# Computed Fermi velocity and formation energy of crystals of three elements

For 16 crystals of three elements, we calculated the Fermi velocity and formation energy with PBEsol, using VASP. The results are collected in the table. The mean atomic mass follows from the formula of each crystal, so it is not a calculated result.

| crystal | mean Fermi velocity (×10⁵ m/s) | formation energy (eV/atom) | mean atomic mass (u) |
|---|---|---|---|
| GaGeSn2 (Cm) | 9.3 | 0.0438 | 94.9 |
| AlCuAg (R3m) | 9.0 | −0.0478 | 66.1 |
| Al2CuPt (P2/m) | 7.4 | −0.4879 | 78.1 |
| In2PN (R-3m) | 6.9 | 0.2142 | 68.7 |
| In2CuRh (P4/mmm) | 5.7 | −0.1626 | 99.0 |
| InNiAg2 (P3m1) | 5.5 | 0.1377 | 97.3 |
| SrZn2Ag (P4/mmm) | 5.1 | −0.0597 | 81.6 |
| TaReW2 (F-43m) | 4.9 | −0.1408 | 183.7 |
| Al2NiRu (Heusler) | 4.5 | −0.6840 | 53.4 |
| TaCo2Ag (P4/mmm) | 4.3 | 0.0439 | 101.7 |
| Pd2RhIr (C2/m) | 3.4 | 0.0917 | 127.0 |
| MgMnO2 (P4/mmm) | 3.3 | −1.8112 | 27.8 |
| CuAuBr2 (R-3m) | 3.2 | −0.0179 | 105.1 |
| Mn2ReSi (Heusler) | 2.8 | −0.2283 | 81.0 |
| NbVC (P3m1) | 2.4 | −0.4865 | 52.0 |
| TiMoSi (half-Heusler) | 2.3 | 0.2859 | 57.3 |

The mean atomic mass does not follow the Fermi velocity in any clear way here. If you split the table into the 3 crystals that contain aluminium and the rest, the mean Fermi velocity is 7.0 ×10⁵ m/s for the first group and 4.5 ×10⁵ m/s for the second.